Listed are 7 crystals of space group Pm together with their maximum zone-centre phonon frequency without LO shift and density. The numbers come from calculations with PET-OMat-S, run in UPET.

| crystal | max. phonon at Γ, no LO shift (cm⁻¹) | density (g/cm³) |
|---|---|---|
| Si7Ge3SnC5 | 752.1 | 4.3 |
| TiCoNi2Si4 | 425.5 | 5.4 |
| Na2AsH2Cl | 1913.2 | 2.1 |
| CoPt3SiGe3 | 373.2 | 11.9 |
| ZnCu3Se3S | 294.3 | 5.3 |
| Zr3HfSi4 | 384.1 | 6.7 |
| Cr3TeO8 | 701.6 | 4.8 |

- By and large, the density and the maximum zone-centre phonon frequency without LO shift move in opposite directions here: where the density is higher, the maximum zone-centre phonon frequency without LO shift is usually lower.
- A case that breaks the pattern is Zr3HfSi4. Its density of 6.7 g/cm³ is higher than the 5.3 g/cm³ of ZnCu3Se3S, and yet its maximum zone-centre phonon frequency without LO shift, at 384.1 cm⁻¹, is higher than the 294.3 cm⁻¹ of ZnCu3Se3S.
- For the 4 entries that contain silicon, the maximum zone-centre phonon frequency without LO shift averages 483.7 cm⁻¹. For all other entries the average is 969.7 cm⁻¹.
- The maximum zone-centre phonon frequency without LO shift spans a range from 294.3 cm⁻¹ for ZnCu3Se3S up to 1913.2 cm⁻¹ for Na2AsH2Cl, which mark the lowest and highest values in the set.

A word of caution: whether all of these crystals can be made is not something these calculations show. Some of them have never left the paper.